## Films with (100) faces and their surface energy, density of states near the Fermi level and mean nearest-neighbour distance

The surface energy, density of states near the Fermi level and mean nearest-neighbour distance shown here for 14 films with (100) faces were obtained by calculation, with r2SCAN as the method and the unnamed code as the program.

```
crystal        crystal structure    film  surface energy (J/m²)  DOS within 0.2 eV of the Fermi level (states/eV per atom)  mean nearest-neighbour distance (Å)
Nb8Au(100)                I4/mmm   9.7 Å                  2.921                                                       1.20                               2.7518
TaW(100)                    Cmmm  14.4 Å                  3.699                                                       0.90                               2.7226
TiAl3(100)                I4/mmm   3.9 Å                  1.886                                                       0.82                               2.6872
Ta2Mo2CN(100)              I-4m2   8.7 Å                  2.168                                                       0.70                               2.1020
TiAl2(100)                  Cmmm   7.9 Å                  1.893                                                       0.67                               2.7407
LuNi2Ge2(100)             I4/mmm   4.0 Å                  1.485                                                       0.54                               2.3584
Zr3HfN4(100)                Imm2   6.3 Å                  2.533                                                       0.51                               2.1345
CoIrSiGe(100)               P2_1   4.6 Å                  1.313                                                       0.49                               2.3848
TiWO4(100)                 I-4m2   5.8 Å                  1.402                                                       0.46                               1.8518
TaMoO4(100)                 Cmmm  10.4 Å                  1.012                                                       0.45                               1.9619
TiTaSi4(100)                Amm2   8.8 Å                  1.869                                                       0.45                               2.4699
NiSi2(100)                I4/mcm   8.2 Å                  1.293                                                       0.38                               2.3195
Al2Cu(100)                I4/mcm   9.1 Å                  1.478                                                       0.37                               2.4605
LuC2(100)                 I4/mmm   5.3 Å                  1.450                                                       0.29                               1.6623
```

On the whole, crystals with a higher density of states near the Fermi level also have a higher surface energy, though the pattern is not without exceptions. One exception is TaMoO4(100) compared with LuC2(100). Although the density of states near the Fermi level of TaMoO4(100) is higher, at 0.45 states/eV per atom against 0.29 states/eV per atom, its surface energy of 1.012 J/m² is lower than the 1.450 J/m² of LuC2(100). No crystal in the table exceeds Nb8Au(100) in density of states near the Fermi level, which reaches 1.20 states/eV per atom there, and none falls below LuC2(100), at 0.29 states/eV per atom.